Calculated minimum direct gap and mean nearest-neighbour distance: films that contain oxygen

Each row is one of 8 films that contain oxygen, with its minimum direct gap and mean nearest-neighbour distance as calculated with PBEsol in VASP.

| crystal | crystal structure | film | minimum direct gap (eV) | mean nearest-neighbour distance (Å) |
|---|---|---|---|---|
| GeSnO4(100) | Cmmm | 12.9 Å | 0.82 | 1.910 |
| HfSO(001) | P2_13 | 8.4 Å | 2.35 | 2.135 |
| Mg3ZnO4(010) | C2/m | 4.5 Å | 0.67 | 2.029 |
| AlGaO3(100) | – | 12 Å, Al at the surface | 3.12 | 1.844 |
| Ga2O3(100) | C2/m | 17.9 Å | 2.21 | 1.867 |
| ZrO2(010) | Pnma | 8.0 Å | 4.60 | 1.958 |
| MgZnCdO3(11-20) | P3m1 | 6.6 Å | 1.44 | 1.945 |
| Mg5ZnO6(100) | – | 13 Å, Mg at the surface | 3.36 | 2.098 |

As for mean nearest-neighbour distance and minimum direct gap, I can't see a clear link between them in these numbers.